**Crystals of space group Immm compared by maximum atomic spin moment and volume per atom**

We calculated the maximum atomic spin moment and volume per atom of 8 crystals of space group Immm with PBE+U in VASP 6.6.1, and the results are listed below. The mean atomic mass is included for reference and follows from the formula alone.

\begin{tabular}{lrrr}
\hline
crystal & mean atomic mass (u) & max. spin moment of an atom (μB) & volume per atom (Å³) \\
\hline
Ba3Mn2O5 & 60.2 & 4.3 & 17.53 \\
GdAl6Cu6 & 53.9 & 6.9 & 14.81 \\
Sr3Co2O5 & 46.1 & 2.5 & 14.63 \\
Sr3Mn2O5 & 45.3 & 4.3 & 15.35 \\
Sr2Ni3O5 & 43.1 & 1.7 & 12.61 \\
V4Cu3AgO12 & 34.7 & 1.1 & 10.07 \\
CaNi2O3 & 34.2 & 1.8 & 10.80 \\
Ca3Mn2O5 & 31.0 & 4.0 & 13.22 \\
\hline
\end{tabular}

On the whole, crystals with a larger maximum atomic spin moment also have a larger volume per atom, though not every pair follows this. Not every crystal fits, though. GdAl6Cu6 has a larger maximum atomic spin moment than Ba3Mn2O5 (6.9 μB against 4.3 μB), yet a smaller volume per atom (14.81 Å³ against 17.53 Å³). Of all the crystals in the table, GdAl6Cu6 has the largest maximum atomic spin moment at 6.9 μB, while V4Cu3AgO12 has the smallest maximum atomic spin moment at 1.1 μB.